## Point defects in crystals that contain silver: calculated distance to the site's neighbours, change in volume per atom and maximum gap near the Fermi level

What follows is a table of 7 point defects in crystals that contain silver with their distance to the site's neighbours, change in volume per atom and maximum gap near the Fermi level. None of the values is measured. All were calculated at the r2SCAN level using GPAW.

| crystal | crystal structure | defect | mean distance to neighbours (Å) | change in volume (%) | max. gap near the Fermi level (eV) |
|---|---|---|---|---|---|
| Na2Ag2TeSe | P4mm | Br-doped, cell of 24 atoms | 3.341 | 5.792 | 0.780 |
| K2AgAs | Cmcm | 25% Sn | 2.695 | 4.905 | 0.587 |
| AgCl | rock salt | 25% Mg | 2.799 | 2.656 | 1.183 |
| GaAgTe2 | I-42d | 25% Hg | 2.807 | 1.994 | 0.570 |
| AlAgAs2P2 | C2 | Se-doped, cell of 24 atoms | 2.688 | 0.277 | 0.481 |
| InAgS2 | I-42d | 25% Zn | 2.368 | −0.568 | 0.582 |
| K2AgBi | Cmcm | 25% Ge | 2.556 | −2.862 | 0.410 |

On the whole, crystals with a larger maximum gap near the Fermi level also have a larger change in volume per atom, though the pattern is not without exceptions. AgCl with 25% Mg does not fit this tendency: its maximum gap near the Fermi level is larger than that of Br-doped Na2Ag2TeSe (1.183 eV against 0.780 eV), yet its change in volume per atom is smaller (2.656 % against 5.792 %). Compare K2AgAs with 25% Sn with InAgS2 with 25% Zn. The maximum gap near the Fermi level is almost equal (0.587 eV against 0.582 eV), while the change in volume per atom is 4.905 % for the one and −0.568 % for the other. Of all the crystals listed, AgCl with 25% Mg has the largest maximum gap near the Fermi level (1.183 eV) and K2AgBi with 25% Ge the smallest (0.410 eV).